**Crystals of two elements: effective hole mass and band gap**

Listed below are 9 crystals of two elements together with their effective hole mass and band gap. The values come from LDA calculations performed in GPAW 26.7.0. The geometries were taken from an earlier relaxation performed with HSE06.

```
crystal,structure,hole mass (mₑ),band gap (eV)
Sn2Te5,C2/m,0.18,0.532
ZnTe,wurtzite,0.19,0.966
BeSe,zinc blende,0.34,3.721
BeSe,NiAs type,0.38,0.344
MgTe,wurtzite,0.43,2.248
SiC,zinc blende,0.51,1.339
AlN,rock salt,0.61,4.475
SiC,P6_3mc,0.64,2.181
BeO,P4_2/mnm,1.18,7.200
```

In general, the effective hole mass rises with the band gap, though not in every case. The trend does not hold for BeSe (zinc blende) and SiC (zinc blende). Although the band gap of BeSe (zinc blende) is larger (3.721 eV compared with 1.339 eV), its effective hole mass of 0.34 mₑ is smaller than the 0.51 mₑ of SiC (zinc blende). A mean band gap of 1.249 eV is found for the 3 crystals that contain tellurium, against 3.210 eV for all other entries. With LDA, calculated band gaps usually fall below the measured values.